## Computed effective hole mass, effective electron mass and band gap of crystals of space group R3m

The following values are calculated, not measured: effective hole mass, effective electron mass and band gap for 10 crystals of space group R3m, obtained with PBE in CP2K 2026.2. The geometries used here come from an earlier relaxation with PBEsol. Unlike the other columns, the mean atomic mass is taken from the formula rather than from any calculation.

| crystal | hole mass (mₑ) | mean atomic mass (u) | electron mass (mₑ) | band gap (eV) |
|---|---|---|---|---|
| MgAlInO4 | 2.57 | 32.87 | 0.311 | 2.6 |
| Zn2In2CdO6 | 1.00 | 51.71 | 0.123 | 0.4 |
| ScAlGa2N4 | 0.68 | 33.43 | 0.387 | 1.3 |
| Mg5SeS4 | 0.67 | 32.87 | 0.238 | 2.6 |
| AlGa4N5 | 0.44 | 37.59 | 0.187 | 2.0 |
| Zn3CdHgS5 | 0.42 | 66.94 | 0.125 | 0.8 |
| AlGa4P5 | 0.23 | 46.07 | 0.416 | 1.6 |
| Cd5Te4Se | 0.14 | 115.14 | 0.057 | 0.4 |
| Ga5As4P | 0.10 | 67.93 | 0.043 | 0.6 |
| AlGa4As5 | 0.10 | 68.05 | 0.040 | 0.6 |

On the whole, the mean atomic mass runs against the effective hole mass: where the effective hole mass is larger, the mean atomic mass is usually lower. One departure from the trend: Zn2In2CdO6 has a larger effective hole mass than Mg5SeS4 (1.00 mₑ versus 0.67 mₑ), while its mean atomic mass is higher (51.71 u versus 32.87 u).